The following table summarises density of states near the Fermi level and Fermi velocity for 12 crystals of two elements. The values were computed in Elk at the AM05+SOC level. Relaxation of the structures had been carried out beforehand with PBE.

```
crystal  structure  DOS within 0.2 eV of the Fermi level (states/eV per atom)  mean Fermi velocity (×10⁵ m/s)
ZnPd        P4/mmm                                                        0.2                          11.086
NiSi2     fluorite                                                        0.3                           6.770
CoSi2     fluorite                                                        0.4                           7.332
WN         WC type                                                        0.5                           6.486
FePd        P4/mmm                                                        0.7                           4.253
RuSi2     fluorite                                                        0.8                           5.473
CoPd        P4/mmm                                                        1.4                           2.733
TaRu     CsCl type                                                        1.5                           3.223
NbRu     CsCl type                                                        1.6                           3.256
NdS      rock salt                                                        4.7                           0.558
NdSe     rock salt                                                        4.8                           0.510
NdTe     rock salt                                                        4.9                           0.485
```

The highest density of states near the Fermi level in the table is found for NdTe (4.9 states/eV per atom), the lowest for ZnPd (0.2 states/eV per atom). A higher Fermi velocity mostly goes with a lower density of states near the Fermi level. One departure from this is found for NbRu compared with CoPd. The Fermi velocity is higher for NbRu (3.256 ×10⁵ m/s against 2.733 ×10⁵ m/s), but the density of states near the Fermi level is higher (1.6 states/eV per atom against 1.4 states/eV per atom).